Computed maximum atomic spin moments for crystals of space group Pmmm

Calculations with PBEsol, run in GPAW, provide the maximum atomic spin moments of the 12 crystals of space group Pmmm below. Before these calculations, a relaxation with PBE fixed the crystal structures. The mean atomic mass listed here derives from the formula and needs no calculation.

| crystal | max. spin moment of an atom (μB) | mean atomic mass (u) |
|---|---|---|
| TiVO4 | 0.985 | 27 |
| Fe2CoAg | 2.664 | 70 |
| MnCoNi2 | 2.935 | 58 |
| CoNiRu2 | 1.039 | 80 |
| FeCoNiPt | 2.875 | 92 |
| Fe3W3Ge2 | 2.187 | 108 |
| MnFeNi2 | 3.125 | 57 |
| MnFePt2 | 3.511 | 125 |
| CoAgW2 | 0.478 | 134 |
| Ti2NbVSe8 | 1.077 | 73 |
| MnFe2Co | 2.496 | 56 |
| Fe2Co3Au3 | 2.935 | 110 |

Knowing the mean atomic mass of a crystal here says little about its maximum atomic spin moment. The table places MnFePt2 at the top in maximum atomic spin moment with 3.511 μB and CoAgW2 at the bottom with 0.478 μB.